For 10 point defects in crystals that contain germanium, the distance to the site's neighbours and density of states near the Fermi level were calculated with LDA using SIESTA 5.4.2, and the results are given below.

```
crystal     crystal structure           defect  mean distance to neighbours (Å)  DOS within 0.4 eV of the Fermi level (states/eV per atom)
Ge7Sn3                     Cm         11.1% Sb                             2.74                                                      0.115
GeSn3C2                  P3m1          8.33% B                             2.26                                                      0.121
Ge3Sn                     R3m          8.33% P                             2.49                                                      0.167
Si5Ge4Sn                  R3m         8.33% Sb                             2.60                                                      0.173
SiGe2C                    R3m            25% S                             2.18                                                      0.194
In2GeTe4                    –  6.25% Cl, sheet                             3.08                                                      0.240
GeSn              zinc blende           25% In                             2.61                                                      0.304
HgGeSb2                   R3m           25% Si                             2.51                                                      0.316
GaGe2SbTe5               P3m1           20% As                             2.54                                                      0.376
LiPd2Ge               Heusler         12.5% Al                             2.56                                                      0.439
```

The highest density of states near the Fermi level in the table belongs to LiPd2Ge with 12.5% Al (0.439 states/eV per atom), the lowest to Ge7Sn3 with 11.1% Sb (0.115 states/eV per atom). No clear tendency links the density of states near the Fermi level of these crystals to their distance to the site's neighbours.